Results for crystals that contain magnesium: band gap, mean nearest-neighbour distance and density

The table lists band gap, mean nearest-neighbour distance and density for 8 crystals that contain magnesium, calculated with PBE in VASP.

\begin{tabular}{lrrrr}
\hline
crystal & structure & band gap (eV) & mean nearest-neighbour distance (Å) & density (g/cm³) \\
\hline
Mg3Bi2 & Pn-3m & 0.0 & 2.964 & 5.083 \\
MgSnSeS & Pmm2 & 0.0 & 2.665 & 4.296 \\
BaMgBO3F & P-6 & 4.2 & 1.776 & 4.071 \\
Mg2TeS & P-6m2 & 1.0 & 2.777 & 3.885 \\
MgSnP2 & I-42d & 1.2 & 2.547 & 3.333 \\
Mg3ZnO4 & Amm2 & 2.5 & 1.970 & 3.291 \\
Mg4TeSeS2 & Pm & 1.9 & 2.523 & 2.882 \\
LiMg & WC type & 0.0 & 3.106 & 1.220 \\
\hline
\end{tabular}

LiMg tops the table in mean nearest-neighbour distance with 3.106 Å, while BaMgBO3F comes last with 1.776 Å. Crystals with a larger mean nearest-neighbour distance mostly have a smaller band gap. Mg2TeS and MgSnSeS go against this. The mean nearest-neighbour distance is 2.777 Å for Mg2TeS and 2.665 Å for MgSnSeS, while the band gap is 1.0 eV for Mg2TeS and 0.0 eV for MgSnSeS, so Mg2TeS has the larger band gap despite its larger mean nearest-neighbour distance.

With PBE, calculated band gaps tend to come out smaller than measured values.